Here are 9 crystals of space group P6_322 with their mean nearest-neighbour distance, formation energy and density, calculated with SevenNet-l3i5 using SevenNet. The mean atomic mass in the table is not a calculated result. It follows directly from the formula.

| crystal | mean nearest-neighbour distance (Å) | formation energy (eV/atom) | mean atomic mass (u) | density (g/cm³) |
|---|---|---|---|---|
| Hf3O | 2.27 | -1.37 | 137.9 | 13.0 |
| Ni3N | 1.88 | 0.00 | 47.5 | 8.0 |
| Co3N | 1.87 | 0.01 | 47.7 | 8.0 |
| Cu3N | 2.01 | 0.42 | 51.2 | 7.6 |
| Fe3N | 1.90 | -0.17 | 45.4 | 7.4 |
| Zr3O | 2.29 | -1.37 | 72.4 | 6.6 |
| Zr3N | 2.27 | -1.00 | 71.9 | 6.5 |
| Zr3C | 2.31 | -0.50 | 71.4 | 6.1 |
| SiO2 | 1.62 | -2.80 | 20.0 | 2.0 |

The largest mean nearest-neighbour distance belongs to Zr3C (2.31 Å), while SiO2 has the smallest (1.62 Å). Crystals with a higher mean atomic mass mostly have a larger mean nearest-neighbour distance as well, though not in every case. Hf3O and Zr3C go the other way. The mean atomic mass is 137.9 u for Hf3O and 71.4 u for Zr3C, so higher for Hf3O, but the mean nearest-neighbour distance of Hf3O is smaller, 2.27 Å against 2.31 Å. Likewise, Co3N has a higher mean atomic mass than Fe3N, 47.7 u against 45.4 u, but a smaller mean nearest-neighbour distance, 1.87 Å against 1.90 Å.